For 10 films that contain tellurium, the electron affinity, ionisation energy and minimum direct gap were calculated in VASP 6.6.1 at the PBEsol level and are listed below. Before these calculations, all structures were relaxed using PBE.

| crystal | crystal structure | film | electron affinity (eV) | ionisation energy (eV) | minimum direct gap (eV) |
|---|---|---|---|---|---|
| Al2TeC(11-20) | R3m | 5.5 Å | 4.241 | 4.405 | 0.197 |
| Pb3Te2S(10-10) | P-3m1 | 15.6 Å | 4.070 | 4.587 | 0.517 |
| GeSnTeS(010) | Cm | 6.3 Å | 4.211 | 4.720 | 0.934 |
| PtTeSe(11-20) | P3m1 | 3.9 Å | 4.223 | 4.732 | 1.049 |
| CaTiTeO2(11-20) | P3m1 | 3.7 Å | 3.167 | 4.768 | 1.680 |
| GeSn2Te2Se(11-20) | P3m1 | 8.7 Å | 4.091 | 4.773 | 0.775 |
| Sb4Te3Se3(110) | C2/m | 14.0 Å | 4.444 | 5.005 | 0.599 |
| ZnTe(11-20) | wurtzite | 8.7 Å | 3.444 | 5.413 | 1.969 |
| Cd5Te2Se2S(11-20) | R3m | 8.9 Å | 4.318 | 5.595 | 1.276 |
| ZnBe3TeSe2S(010) | Cm | 11.4 Å | 4.237 | 5.868 | 1.630 |

At the top of the ionisation energy range sits ZnBe3TeSe2S(010) with 5.868 eV. At the bottom is Al2TeC(11-20) with 4.405 eV. Crystals with a larger minimum direct gap mostly have a higher ionisation energy as well, though not in every case. Compare PtTeSe(11-20) with Sb4Te3Se3(110). The minimum direct gap of PtTeSe(11-20) is larger (1.049 eV against 0.599 eV), yet its ionisation energy (4.732 eV) is lower than that of Sb4Te3Se3(110) (5.005 eV). The 5 crystals that contain selenium have a mean ionisation energy of 5.195 eV. The others average 4.779 eV.